Calculated density of states near the Fermi level and work function of films with (001) faces

The table lists the density of states near the Fermi level and work function of 11 films with (001) faces, which I calculated with PBE in Quantum ESPRESSO 7.5.

| crystal | crystal structure | film | DOS within 0.2 eV of the Fermi level (states/eV per atom) | work function (eV) |
|---|---|---|---|---|
| NiCu3Ir(001) | – | 13 Å, Ir at the surface | 1.01 | 5.3 |
| InP(001) | rock salt | 8.2 Å | 0.61 | 4.8 |
| V3Mn2O10(001) | – | 7 Å, Mn at the surface | 0.20 | 4.8 |
| PdWSi(001) | Pnma | 11.2 Å | 0.54 | 4.6 |
| Ti3Te4(001) | C2/m | 18.6 Å | 0.92 | 4.6 |
| Ni4Si3Ge(001) | – | 11 Å, Ge at the surface | 0.41 | 4.5 |
| ScBN2(001) | C2/m | 14.6 Å | 0.13 | 4.3 |
| LuBi(001) | – | 12 Å, Bi at the surface | 0.13 | 4.0 |
| HfTiC2(001) | – | 9 Å, Hf at the surface | 0.19 | 3.9 |
| Zr2Ag(001) | I4/mmm | 18.2 Å | 1.10 | 3.7 |
| BaZn2(001) | Imma | 8.2 Å | 0.79 | 2.7 |

NiCu3Ir(001) has the largest work function in the table (5.3 eV), and BaZn2(001) has the smallest work function (2.7 eV). Knowing the density of states near the Fermi level of a crystal here says little about its work function.